## Point defects in crystals that contain germanium and their calculated maximum shift of a host atom and defect formation energy

Collected here are the maximum shift of a host atom and defect formation energy of 7 point defects in crystals that contain germanium. None of the values is taken from experiment, since each was obtained in a MACE-MPA-0 calculation with MACE.

```
crystal      crystal structure                                             defect  max. shift of a host atom (Å)  defect formation energy (eV)
Si3Ge3N8                  Imm2         Si vacancy (4-fold site), cell of 27 atoms                          0.543                          7.98
Si2GeN4                     Cc  Ge-on-Si antisite (site 1 of 2), cell of 28 atoms                          0.098                          2.29
W3MoSi7Ge                   Cm   Mo-on-W antisite (site 1 of 3), cell of 36 atoms                          0.014                         -0.43
Ge2Sn4Te5Se               P3m1         Sn vacancy (site 4 of 4), cell of 35 atoms                          0.227                          0.45
Si8Ge3Sn                  P3m1         Ge vacancy (site 1 of 3), cell of 35 atoms                          0.318                          2.60
Si10GeSn                    Cm                  Ge interstitial, cell of 37 atoms                          0.142                          2.82
SiGe5                       R3         Ge vacancy (site 6 of 6), cell of 23 atoms                          0.335                          2.33
```

On the whole, the defect formation energy is higher where the maximum shift of a host atom is larger, even if not every pair of crystals follows this pattern. An exception to the trend appears when the Ge vacancy in SiGe5 is compared with the Ge interstitial in Si10GeSn. The maximum shift of a host atom of the Ge vacancy in SiGe5, 0.335 Å, is larger than that of the Ge interstitial in Si10GeSn, 0.142 Å, and still its defect formation energy is lower, 2.33 eV against 2.82 eV. Of all the crystals listed, the Si vacancy in Si3Ge3N8 shows the largest maximum shift of a host atom (0.543 Å) and the Mo-on-W antisite in W3MoSi7Ge the smallest (0.014 Å). All defects considered are neutral, with energies given for atoms exchanged with the pure elements.